### A table of volume per atom, density and lattice parameter c for crystals of space group I-4

Using VASP 6.6.1, the volume per atom, density and lattice parameter c of the 9 crystals of space group I-4 collected in this table were computed with PBE0. Unlike the other columns, the mean atomic mass needs no calculation. The formula gives it. These results say nothing about whether each crystal can be made. A few of them are known only on paper.

| crystal | volume per atom (Å³) | density (g/cm³) | c (Å) | mean atomic mass (u) |
|---|---|---|---|---|
| Na2AlBSe4 | 22.9 | 3.6 | 8.82 | 49.96 |
| AlAg2BSe4 | 21.8 | 5.4 | 10.15 | 71.18 |
| Ga2CuAgSe4 | 23.5 | 5.5 | 11.12 | 78.34 |
| GaInCu2Se4 | 23.4 | 5.6 | 11.41 | 78.44 |
| CdCuAgSiSe4 | 24.2 | 5.4 | 11.41 | 78.47 |
| InCdAgSiSe4 | 28.9 | 4.9 | 12.12 | 84.88 |
| Al2CuAgTe4 | 29.1 | 5.2 | 12.09 | 91.97 |
| AlAu2BSe4 | 21.4 | 7.2 | 10.45 | 93.45 |
| CdAgAuSiSe4 | 25.5 | 6.2 | 11.97 | 95.15 |

- There is a trend here. As the lattice parameter c goes up, the volume per atom tends to go up too. Expect some exceptions.
- Not every pair follows the trend. For AlAu2BSe4 the lattice parameter c is 10.45 Å and the volume per atom is 21.4 Å³. For Na2AlBSe4 they are 8.82 Å and 22.9 Å³. So AlAu2BSe4 has the larger lattice parameter c, but its volume per atom is smaller.
- The mean volume per atom is 22.0 Å³ for the 3 crystals that contain boron. It is 25.8 Å³ for the others in the table.